**Maximum atomic spin moment, density, mean nearest-neighbour distance and degree of spin polarisation near the Fermi level across crystals that contain nickel**

Using PBEsol as implemented in VASP, we obtain the maximum atomic spin moment, density, mean nearest-neighbour distance and degree of spin polarisation near the Fermi level of 12 crystals that contain nickel, shown in the table.

| crystal | structure | max. spin moment of an atom (μB) | density (g/cm³) | mean nearest-neighbour distance (Å) | degree of spin polarisation (%) |
|---|---|---|---|---|---|
| Mn3FeNi3Pt | P-4m2 | 3.120 | 10.289 | 2.515 | 17 |
| ZrTl2NiTe4 | I-42m | 0.610 | 7.692 | 2.749 | 19 |
| MnNiSbI | P3m1 | 3.437 | 7.467 | 2.629 | 21 |
| MnAl2Ni3 | P4/mmm | 3.418 | 6.707 | 2.476 | 21 |
| Fe2Ni2Pt3Rh | Cmmm | 3.072 | 14.648 | 2.605 | 29 |
| Ni2Cu2Rh | I4/mmm | 0.515 | 10.021 | 2.471 | 52 |
| CoNiPt2 | I-4m2 | 1.826 | 16.322 | 2.608 | 52 |
| AlCoNiCu | P4mm | 1.452 | 7.564 | 2.436 | 54 |
| Co2NiSi | Heusler | 0.804 | 8.227 | 2.376 | 54 |
| Co5Ni2Cu | P3m1 | 1.678 | 9.410 | 2.426 | 66 |
| CoNi6Cu | P4/mmm | 1.730 | 9.395 | 2.442 | 72 |
| Co2Ni5 | Immm | 1.648 | 9.415 | 2.433 | 75 |

The degree of spin polarisation near the Fermi level and the mean nearest-neighbour distance run in opposite directions, with a higher degree of spin polarisation near the Fermi level generally going with a smaller mean nearest-neighbour distance. Compared with MnAl2Ni3, CoNiPt2 has a higher degree of spin polarisation near the Fermi level (52 % against 21 %) but a larger mean nearest-neighbour distance (2.608 Å against 2.476 Å), contrary to the trend.